**Effective hole mass, effective electron mass and density of crystals that contain arsenic**

This table shows the effective hole mass, effective electron mass and density of 8 crystals that contain arsenic. None of the values is measured: all were calculated in VASP 6.6.1 with PBE.

```
crystal      structure  hole mass (mₑ)  electron mass (mₑ)  density (g/cm³)
Ga4As3P          I-42m           0.080                0.03            4.832
Ga7InAs3P5          Cm           0.131                0.06            4.519
AlGa3As3P           Cm           0.120                0.05            4.450
Ga7AsP6            R3m           0.218                0.09            4.183
Al3In3As2P4         Cm           0.201                0.09            3.960
Al3Sb2As          P3m1           0.166                0.08            3.952
Al3Ga2As3P2         Cm           0.216                0.26            3.748
CaMg2As2         P-3m1           0.242                0.37            3.340
```

The effective electron mass ranges from 0.03 mₑ for Ga4As3P to 0.37 mₑ for CaMg2As2. If we compare the effective electron mass with the effective hole mass, we see a general tendency for a larger effective electron mass to come with a larger effective hole mass. The tendency is not without exceptions. Compare Al3Ga2As3P2 with Ga7AsP6: the effective electron mass of Al3Ga2As3P2, 0.26 mₑ, is larger than the 0.09 mₑ of Ga7AsP6, and yet the effective hole mass of Al3Ga2As3P2, 0.216 mₑ, is smaller than that of Ga7AsP6, 0.218 mₑ.

Volumes calculated with PBE tend to be slightly larger than measured ones, which makes the densities slightly too low.